Using the unnamed code and PBEsol, we calculated the defect formation energy, gap between filled and empty levels and outward shift of the neighbours of 12 tellurium vacancies in crystals that contain selenium, and the table that follows lists them for each crystal.

\begin{tabular}{lrrrrr}
\hline
crystal & crystal structure & defect & defect formation energy (eV) & gap between filled and empty levels (eV) & mean outward shift of neighbours (Å) \\
\hline
Cd2TeSe & C222 & Te vacancy, −3.6\% biaxial strain in the (110) plane, cell of 31 atoms & 2.36 & 1.020 & -0.6 \\
Mg2Zn4Te5Se & P3m1 & Te vacancy (site 4 of 5), cell of 35 atoms & 3.11 & 0.884 & -0.1 \\
Mo5Te2Se8 & – & Te vacancy (site 2 of 2), sheet, cell of 29 atoms & 2.22 & 0.803 & 0.0 \\
Cd4HgTe4Se & Imm2 & Te vacancy (next to 4 Cd), cell of 29 atoms & 2.49 & 0.752 & -0.4 \\
Cd2Hg2TeSe3 & Pm & Te vacancy, cell of 31 atoms & 1.25 & 0.627 & -0.1 \\
Zn3Cd3Te4Se2 & P3m1 & Te vacancy (site 3 of 4), cell of 35 atoms & 3.07 & 0.213 & -0.1 \\
Pb8Te4Se3S & C2/m & Te vacancy (site 1 of 2), cell of 31 atoms & 2.07 & 0.015 & -0.1 \\
In2CuAgTe2Se2 & C2 & Te vacancy, cell of 31 atoms & 1.84 & 0.000 & -0.4 \\
Te11Se & C2 & Te vacancy (site 4 of 6), cell of 35 atoms & 1.03 & 0.000 & -0.1 \\
HfTeSe & – & Te vacancy, sheet, cell of 47 atoms & 2.21 & 0.000 & 0.3 \\
Zn2Hg3Te4Se & R3m & Te vacancy (site 4 of 4), cell of 29 atoms & 1.64 & 0.000 & -0.2 \\
Pb4TeSe3 & Pm-3m & Te vacancy, cell of 31 atoms & 1.59 & 0.000 & -0.2 \\
\hline
\end{tabular}

A mean gap between filled and empty levels of 0.653 eV is found for the 4 crystals that contain cadmium, against 0.213 eV for all the others. On the whole, the defect formation energy rises along with the gap between filled and empty levels: where the gap between filled and empty levels is larger, the defect formation energy is usually higher too. Not every pair follows the trend. Compare the Te vacancy in Cd2Hg2TeSe3 and the Te vacancy in HfTeSe: the gap between filled and empty levels is 0.627 eV for the Te vacancy in Cd2Hg2TeSe3 and 0.000 eV for the Te vacancy in HfTeSe, while the defect formation energy is 1.25 eV and 2.21 eV, so here the defect formation energy is lower for the crystal whose gap between filled and empty levels is larger.